Films that contain platinum: electron affinity, ionisation energy and surface energy

This table summarises the electron affinity, ionisation energy and surface energy of 16 films that contain platinum. The values are not measured but were calculated with PBEsol in the unnamed code.

```
crystal,crystal structure,film,electron affinity (eV),ionisation energy (eV),surface energy (J/m²)
Cs2PtBr6(110),Fm-3m,3.8 Å,4.372,6.3,0.1
PtI2(001),P2_1/c,10.2 Å,5.181,5.7,0.5
Ca2PtO4(100),Pbam,5.7 Å,3.617,3.9,1.8
Cs2Pt3Se2S2(110),Fmm2,5.6 Å,3.149,3.5,0.7
Pt2TeSe2S(010),Cm,3.8 Å,4.242,4.8,0.6
Hf2InPt2Sb(110),I-42d,4.5 Å,4.142,4.2,1.7
PdPtTe4(010),P2_1/c,6.8 Å,4.678,4.9,0.3
PtSbAs(001),P2_13,12.4 Å,4.739,4.8,1.1
K4PdPt(11-20),R-3m,5.4 Å,1.774,2.8,0.2
PtS2(111),Pa-3,10.1 Å,5.888,5.9,0.5
K2PtC2(11-20),P-3m1,12.7 Å,2.267,2.5,0.4
PtSnTe4(100),C2/m,5.5 Å,4.900,5.0,0.2
Ti2Pt2SiGe(11-20),R3m,8.3 Å,4.195,4.3,2.2
HfPtGe2(100),Pmn2_1,3.8 Å,4.128,4.2,1.4
Cs2PtH3F3(110),Fmm2,9.3 Å,2.984,5.5,0.2
TiPtGe(110),half-Heusler,4.2 Å,4.253,4.3,2.0
```

Within this set, the highest ionisation energy belongs to Cs2PtBr6(110) (6.3 eV), while the lowest ionisation energy is found for K2PtC2(11-20) (2.5 eV). A higher ionisation energy is, for the most part, accompanied by a larger electron affinity. Cs2PtH3F3(110) departs from this tendency. Its ionisation energy is higher than that of TiPtGe(110) (5.5 eV against 4.3 eV), yet its electron affinity is smaller (2.984 eV against 4.253 eV).